The table below lists minimum direct gaps for 17 crystals of three elements, calculated with WC in SIESTA. Before the calculations, each structure was relaxed with PBE. Mean atomic mass comes directly from the chemical formula, not from the calculations.

| crystal | minimum direct gap (eV) | mean atomic mass (u) |
|---|---|---|
| Ba2Bi2O5 (P2_1/c) | 2.0 | 85.8 |
| SrPSe3 (P2_1/c) | 2.2 | 71.1 |
| Mg6ZnSe7 (R-3m) | 1.6 | 54.6 |
| TaNbO5 (I4mm) | 1.1 | 50.6 |
| LiTaO3 (R3c) | 3.6 | 47.2 |
| LiTaO3 (P4/mbm) | 2.6 | 47.2 |
| GaInO3 (R3c) | 1.4 | 46.5 |
| CaMgGe (half-Heusler) | 1.2 | 45.7 |
| Zr2N2O (C2/m) | 2.0 | 45.3 |
| GeSnO4 (I4_1/a) | 0.8 | 42.6 |
| AlInO3 (R3c) | 2.2 | 38.0 |
| Al2Ga3N5 (I-4m2) | 2.3 | 33.3 |
| TiVO3 (R-3) | 0.5 | 29.4 |
| SiGeO4 (Pc) | 4.1 | 27.5 |
| SiGeO4 (Cmmm) | 2.5 | 27.5 |
| Sc2AlN3 (P-3m1) | 1.8 | 26.5 |
| MgSiN2 (P-6m2) | 0.5 | 20.1 |

Averaged over the 3 crystals that contain magnesium, minimum direct gap is 1.1 eV. Over the other crystals it is 2.1 eV. The data show no consistent pattern between minimum direct gap and mean atomic mass.